# Point defects in crystals that contain indium: defect formation energy and outward shift of the neighbours

Each of the 11 point defects in crystals that contain indium in the table was calculated with PBE using GPAW, and the columns give their defect formation energy and outward shift of the neighbours.

```
crystal,crystal structure,defect,defect formation energy (eV),mean outward shift of neighbours (Å)
AlIn3O6,R3,"Al-on-In antisite (site 2 of 3), cell of 40 atoms",-2.910,-0.2
GaInS2,–,"Ga-on-In antisite, sheet, cell of 36 atoms",-0.342,-0.2
ZnAlInS4,R3m,"Al-on-Zn antisite, cell of 28 atoms",-0.120,-0.1
Sr2GaIn2Pb,P3m1,"Pb vacancy, cell of 23 atoms",0.679,-0.7
GaIn2Te3,Immm,"Te vacancy (site 1 of 2), cell of 29 atoms",1.387,0.2
Al2In2Te3Se3,–,"Te-on-In antisite (5-fold site), sheet, cell of 20 atoms",1.443,0.1
GaInBiAs,R3m,"Ga vacancy, cell of 27 atoms",1.523,-0.4
LiInSe2,Pna2_1,"Li-on-In antisite, cell of 32 atoms",1.926,0.0
Ga2InSb3,P3m1,"Sb vacancy (next to 3 Ga and 1 In), cell of 23 atoms",2.188,-0.3
AlInAs2,R3m,"In vacancy, cell of 27 atoms",3.074,-0.3
In4As3P,R3m,"In vacancy (site 4 of 4), cell of 31 atoms",3.337,-0.2
```

The defect formation energy does not follow the outward shift of the neighbours in any recognisable way here. Of the crystals listed, the Te vacancy in GaIn2Te3 has the largest outward shift of the neighbours, 0.2 Å, and the Pb vacancy in Sr2GaIn2Pb the smallest, -0.7 Å.

All defects are taken to be neutral. Their energies are given for atoms exchanged with the pure elements.